Isotopically pure lattice thermal conductivity at 300 K and minimum optical phonon frequency in a set of crystals that contain aluminium

The table gives the isotopically pure lattice thermal conductivity at 300 K and minimum optical phonon frequency of 7 crystals that contain aluminium, all of which I computed at the PET-OMAD-S level using UPET.

```
crystal     structure  lattice thermal conductivity at 300 K, single isotopes (W/(m K))  min. optical phonon at Γ (cm⁻¹)
ScAlN2          P-4m2                                                             95.00                           267.30
ScAl2Ga3N6      P-4m2                                                             71.28                            93.51
Al2GaAs2P       I-4m2                                                             26.50                            75.97
Al2InSbP2          Cm                                                             18.09                            63.46
AlGa2InAs4      P-4m2                                                             14.31                            49.04
AlIn2As3         Imm2                                                             12.98                            49.65
AlIn2Sb3         Imm2                                                             10.49                            44.65
```

The minimum optical phonon frequency ranges from 44.65 cm⁻¹ for AlIn2Sb3 to 267.30 cm⁻¹ for ScAlN2. In general, the isotopically pure lattice thermal conductivity at 300 K is higher where the minimum optical phonon frequency is higher, although the trend is not strict. Compare AlIn2As3 and AlGa2InAs4. The minimum optical phonon frequency of AlIn2As3 is higher (49.65 cm⁻¹ against 49.04 cm⁻¹), but its isotopically pure lattice thermal conductivity at 300 K is lower (12.98 W/(m K) against 14.31 W/(m K)), contrary to the tendency.